Calculations with PW91 in GPAW gave the in-plane Young's modulus and mean nearest-neighbour distance shown below for 11 single layers.

\begin{tabular}{lrr}
\hline
crystal & in-plane Young's modulus (N/m) & mean nearest-neighbour distance (Å) \\
\hline
CaI2 & 17.06 & 3.1588 \\
CdI2 & 20.77 & 3.0277 \\
MoTe2 & 77.87 & 2.7311 \\
PtTe2 & 60.51 & 2.7025 \\
In2SeS & 50.82 & 2.6094 \\
PtSe2 & 66.35 & 2.5300 \\
MoS2 & 122.50 & 2.4138 \\
PtS2 & 80.17 & 2.4041 \\
Al2SeS & 73.87 & 2.3999 \\
PbO2 & 75.48 & 2.2294 \\
PtO2 & 134.00 & 2.0457 \\
\hline
\end{tabular}

The extremes of mean nearest-neighbour distance are 3.1588 Å for CaI2 and 2.0457 Å for PtO2. The mean nearest-neighbour distance and the in-plane Young's modulus tend to move in opposite directions. Where the mean nearest-neighbour distance is larger, the in-plane Young's modulus is mostly lower. One exception is MoTe2 against PtSe2: MoTe2 has the larger mean nearest-neighbour distance (2.7311 Å against 2.5300 Å), yet its in-plane Young's modulus is higher (77.87 N/m against 66.35 N/m). Likewise, MoS2 and PbO2 do not follow the tendency: although the mean nearest-neighbour distance of MoS2 (2.4138 Å) is larger than that of PbO2 (2.2294 Å), the in-plane Young's modulus of MoS2 (122.50 N/m) is higher than that of PbO2 (75.48 N/m). The mean nearest-neighbour distance of MoS2, 2.4138 Å, is close to that of Al2SeS, 2.3999 Å. Their in-plane Young's moduli differ clearly: 122.50 N/m against 73.87 N/m.